**Results for sodium-doped crystals: change in volume per atom and substitution energy**

Listed below are 8 sodium-doped crystals together with their change in volume per atom and substitution energy, as calculated with r2SCAN+D3(BJ) using the unnamed code.

```
crystal    crystal structure                      defect  change in volume (%)  substitution energy (eV)
SrCaTi2O6              I-42m  Na-doped, cell of 40 atoms                −0.527                      5.18
InSe                   P-6m2  Na-doped, cell of 32 atoms                −0.149                      1.66
MoS2                P6_3/mmc  Na-doped, cell of 54 atoms                 1.006                      5.60
ZnS                 wurtzite  Na-doped, cell of 36 atoms                 1.564                      1.35
LiTaO3                   R3c  Na-doped, cell of 40 atoms                 2.051                      0.69
Ge                   diamond  Na-doped, cell of 32 atoms                 2.297                      2.98
MoSe2               P6_3/mmc  Na-doped, cell of 24 atoms                 2.732                      4.38
SiO2                P4_2/mnm  Na-doped, cell of 48 atoms                 3.026                     11.75
```

The substitution energy ranges from 0.69 eV for Na-doped LiTaO3 to 11.75 eV for Na-doped SiO2. No clear trend connects the substitution energy with the change in volume per atom among these crystals.

The defects are neutral, and their energies refer to atoms exchanged with the pure elements.